Here we have 14 crystals of space group R-3, and for each of them the density and elastic constant C12 as calculated with PET-OMat-S. The calculations were run in UPET.

```
crystal       density (g/cm³)  C12 (GPa)
HfFeO3                   7.74        162
HfZnO3                   8.17        153
HfPdO3                   8.62        152
La2VMnO6                 6.23        127
Ba2Zr2Ge3O12             5.94        127
CoNiC2O6                 4.15         87
NiCu5Sn6                 7.93         74
TaAl10Co                 4.55         56
Li2NbBiO6                5.83         55
MgSnSe3                  4.97         44
V3CrTe6                  6.46         44
Li2BiSbS6                3.94         19
ZnPtF6                   5.87          5
ScAlBr6                  4.06          4
```

The density spans from 3.94 g/cm³ for Li2BiSbS6 up to 8.62 g/cm³ for HfPdO3. If we compare the density with the elastic constant C12, we find that the two rise together for the most part.

One exception is V3CrTe6 compared with CoNiC2O6. Although the density of V3CrTe6 is higher, at 6.46 g/cm³ against 4.15 g/cm³, its elastic constant C12 of 44 GPa is lower than the 87 GPa of CoNiC2O6. Averaged over the 3 crystals that contain hafnium, the density comes to 8.18 g/cm³. For the remaining crystals the mean is 5.45 g/cm³.